The following table contains the band gap and electron affinity of 18 films that contain selenium. These values were obtained by calculation with r2SCAN, run in the unnamed plane-wave code. Before these calculations, the structures had been relaxed using PBE.

\begin{tabular}{lrrrr}
\hline
crystal & crystal structure & film & band gap (eV) & electron affinity (eV) \\
\hline
Li3PSe2S2(100) & P-42\_1m & 12.3 Å & 2.247 & 4.0 \\
NaLaSeO(11-20) & R3m & 4.0 Å & 3.114 & 1.9 \\
KSbSe2(001) & P2/c & 6.3 Å & 1.319 & 3.7 \\
Cd6TeSe2S3(10-10) & P31m & 6.5 Å & 2.165 & 3.9 \\
CdHgTeSe(11-20) & P3m1 & 4.5 Å & 2.135 & 3.6 \\
GaInSe3(11-20) & R3c & 3.4 Å & 0.818 & 5.4 \\
K2Au2GeSe4(010) & Fddd & 14.0 Å & 1.719 & 3.7 \\
Nb2Se3(010) & P2\_1/m & 5.2 Å & 0.415 & 4.4 \\
BiSbSe3(100) & Pnma & 5.8 Å & 1.180 & 4.4 \\
Cu2GeSe3(100) & Imm2 & 4.0 Å & 0.759 & 4.2 \\
Sc2GeTe3Se(100) & Imm2 & 11.6 Å & 0.761 & 4.1 \\
ZnCdTeSe(11-20) & R3m & 19.7 Å & 1.454 & 4.2 \\
Pb6Te2SeS3(100) & C2/m & 19.8 Å & 0.762 & 4.0 \\
Mg2Zn3SnSe3S3(10-10) & P31m & 18.1 Å & 1.649 & 3.3 \\
CdPbSeS(11-20) & R3m & 4.2 Å & 2.232 & 3.3 \\
Pb4TeSeS2(11-20) & R3m & 8.8 Å & 1.540 & 3.4 \\
ZnCdSe2(11-20) & R3m & 4.2 Å & 2.491 & 3.6 \\
GeSn2Te2Se(11-20) & P3m1 & 8.7 Å & 0.897 & 4.0 \\
\hline
\end{tabular}

No crystal in the table exceeded NaLaSeO(11-20) in band gap (3.114 eV), and none fell below Nb2Se3(010) (0.415 eV). A smaller electron affinity was usually found in the crystals whose band gap was larger. This tendency did not hold for Li3PSe2S2(100) and Pb4TeSeS2(11-20). Although Li3PSe2S2(100) had the larger band gap (2.247 eV against 1.540 eV), its electron affinity of 4.0 eV was larger than the 3.4 eV of Pb4TeSeS2(11-20). In the comparison of BiSbSe3(100) with Sc2GeTe3Se(100), the tendency did not hold either. BiSbSe3(100) reached the larger band gap of the two (1.180 eV versus 0.761 eV), yet its electron affinity (4.4 eV) was larger than that of Sc2GeTe3Se(100) (4.1 eV).